Calculations with PET-OMat-S, carried out in UPET, provide the density, lattice parameter b, minimum optical phonon frequency and lattice parameter a of the 8 crystals of space group Pc that contain oxygen listed below.

| crystal | density (g/cm³) | b (Å) | min. optical phonon at Γ (cm⁻¹) | a (Å) |
|---|---|---|---|---|
| ZrSnO4 | 6.22 | 5.06 | 130.57 | 5.221 |
| ZrWO4 | 7.93 | 5.19 | 93.05 | 5.204 |
| HfWO4 | 9.92 | 5.03 | 104.02 | 5.195 |
| HfNbO4 | 8.05 | 5.18 | 123.94 | 5.136 |
| HfWN2O2 | 10.49 | 5.09 | 114.44 | 5.085 |
| ZrTiO4 | 5.01 | 5.00 | 124.52 | 5.010 |
| ZrVO4 | 5.15 | 4.97 | 133.89 | 4.987 |
| HfVO4 | 7.44 | 4.94 | 121.30 | 4.964 |

- As a rule, though not without exceptions, the crystals with the larger lattice parameter a are also those with the larger lattice parameter b.
- This does not hold for ZrSnO4 and HfNbO4. The lattice parameter a is 5.221 Å for ZrSnO4 and 5.136 Å for HfNbO4, whereas the lattice parameter b is 5.06 Å for ZrSnO4 and 5.18 Å for HfNbO4, so that the lattice parameter b of ZrSnO4 is smaller.
- Another case of this kind is found in HfWO4 and HfWN2O2. The lattice parameter a of HfWO4, 5.195 Å, is larger than that of HfWN2O2, 5.085 Å. Nevertheless, the lattice parameter b of HfWO4 (5.03 Å) is smaller than that of HfWN2O2 (5.09 Å).
- The lattice parameter a ranges from 4.964 Å for HfVO4 to 5.221 Å for ZrSnO4.
- The 3 crystals that contain tungsten have a mean lattice parameter a of 5.161 Å, compared with 5.064 Å for the remaining crystals.